The table lists the ionisation energy, band gap and electron affinity of 16 films with (001) faces, calculated with HSE06@PBE in GPAW. A relaxation with PBEsol preceded these calculations and supplied the crystal structures.

```
crystal	crystal structure	film	ionisation energy (eV)	band gap (eV)	electron affinity (eV)
KSbF6(001)	Fm-3m	9.0 Å	11.628	7.9	3.74
SiO2(001)	P4_12_12	15.8 Å	9.473	5.7	3.76
BaCl2(001)	Pnma	4.7 Å	8.762	7.1	1.64
LuNbO4(001)	P2/c	5.2 Å	8.573	6.0	2.59
Li2PtF6(001)	P4_2/mnm	4.6 Å	8.325	4.7	3.65
Al2Si2O7(001)	C2/c	8.8 Å	8.300	6.6	1.72
AlGaO3(001)	C2/m	22.2 Å	8.007	3.7	4.26
SnO2(001)	rutile	8.0 Å	7.862	2.2	5.68
NaClO3(001)	P2_1/m	6.2 Å	7.842	6.9	0.95
LiBr(001)	rock salt	10.8 Å	7.402	6.1	1.34
ZrHfO4(001)	P2/c	5.3 Å	7.114	5.5	1.58
CsCl(001)	rock salt	10.3 Å	6.808	5.9	0.89
MgZnO2(001)	–	8 Å, Zn at the surface	6.350	3.1	3.24
SiGe(001)	C2/c	11.1 Å, H-capped	5.131	1.7	3.39
PbS(001)	rock salt	11.8 Å	4.642	1.6	3.01
BaO(001)	rock salt	14.0 Å	4.260	3.3	0.92
```

Crystals with a higher ionisation energy generally have a larger band gap as well. Take SiO2(001) and NaClO3(001). The ionisation energy of SiO2(001) is higher, 9.473 eV against 7.842 eV, but its band gap, 5.7 eV, is smaller than that of NaClO3(001), 6.9 eV. Averaged over the 3 crystals that contain chlorine, the band gap is 6.6 eV, compared with 4.5 eV for the remaining entries.